For 10 crystals that contain silver, mean nearest-neighbour distance and bulk modulus were calculated with MACE-MPA-0 in MACE 0.3.16 and are given in the table. The mean atomic mass was not calculated but followed from the formula.

| crystal | mean nearest-neighbour distance (Å) | mean atomic mass (u) | bulk modulus (GPa) |
|---|---|---|---|
| La2AgAu4Pb (R-3m) | 3.07 | 172.6 | 67.4 |
| AgPdSn8 (C222) | 2.84 | 116.4 | 49.1 |
| Ga2Cu3Ag3 (P-6m2) | 2.72 | 81.7 | 98.0 |
| NiCu3Ag2Sn2 (Pm) | 2.69 | 87.8 | 93.4 |
| CoAg2Sn (Pm) | 2.67 | 98.3 | 77.4 |
| Co3Ag (Cu3Au type) | 2.61 | 71.2 | 167.4 |
| Al8Cu2AgPt (C222) | 2.60 | 53.8 | 113.9 |
| AlCo2Ag (P-6m2) | 2.53 | 63.2 | 138.0 |
| InAgSnO4 (Pmc2_1) | 2.15 | 57.9 | 97.7 |
| LiAgB2O4 (I-4) | 1.70 | 25.1 | 178.5 |

In bulk modulus, the table spanned 49.1 GPa (AgPdSn8) to 178.5 GPa (LiAgB2O4). A tendency showed between bulk modulus and mean atomic mass: as one rose, the other mostly fell.

The comparison of Co3Ag with Al8Cu2AgPt ran the other way. With 167.4 GPa against 113.9 GPa, Co3Ag had the higher bulk modulus, yet its mean atomic mass of 71.2 u was higher than the 53.8 u of Al8Cu2AgPt. The 4 crystals that contain tin had a mean bulk modulus of 79.4 GPa, the others one of 127.2 GPa.